The following table gives minimum direct gap, formation energy and lattice parameter a for each of 7 crystals of space group Pmm2 that contain phosphorus, as calculated at the LAK level in VASP.

```
crystal     minimum direct gap (eV)  formation energy (eV/atom)   a (Å)
SrPbPBr                         1.3                     -1.0312  4.2760
BaPbPBr                         1.2                     -1.0356  4.3491
GaIn3As2P2                      0.8                     -0.4550  4.2158
In3BAs2P2                       0.5                     -0.1719  4.0046
AlIn3As2P2                      1.2                     -0.4934  4.2071
Al4As3P                         2.2                     -0.6250  4.0105
CaPbPBr                         1.1                     -1.0165  4.1857
```

At the upper end of the lattice parameter a column stands BaPbPBr with 4.3491 Å. At the lower end stands In3BAs2P2 with 4.0046 Å. There is a general tendency for the formation energy to be lower in crystals whose lattice parameter a is larger. An exception is found in GaIn3As2P2 and Al4As3P. The lattice parameter a is 4.2158 Å for GaIn3As2P2 and 4.0105 Å for Al4As3P, so GaIn3As2P2 has the larger lattice parameter a, while its formation energy, -0.4550 eV/atom, is higher than that of Al4As3P, -0.6250 eV/atom. The 3 crystals that contain lead have a mean lattice parameter a of 4.2703 Å, the others one of 4.1095 Å.